For 9 crystals that contain aluminium, the density and elastic constant C13 were calculated with SevenNet-l3i5 using SevenNet and are given below.

```
crystal	structure	density (g/cm³)	C13 (GPa)
AlIn4P5	R3m	4.213	35.15
CaLaAlO4	I4mm	5.196	128.25
Al5Ru	I4/mcm	3.890	74.95
Al3As2P	I-4m2	3.224	59.82
Lu2YAlN4	R3m	8.643	96.80
Sr2TaAlO6	P4/mcc	6.480	114.37
Al3CuRh	P-3m1	5.317	89.61
Sc2AlSb3	P-6m2	5.171	53.38
Al3SbAsP	P3m1	3.468	38.62
```

In most cases, the elastic constant C13 is higher where the density is higher. AlIn4P5 departs from this trend: its density of 4.213 g/cm³ exceeds the 3.224 g/cm³ of Al3As2P, yet its elastic constant C13 of 35.15 GPa is lower than the 59.82 GPa of Al3As2P. Lu2YAlN4 has the highest density in the table at 8.643 g/cm³, while Al3As2P has the lowest at 3.224 g/cm³. The 3 crystals that contain phosphorus have a mean density of 3.635 g/cm³, the others one of 5.783 g/cm³.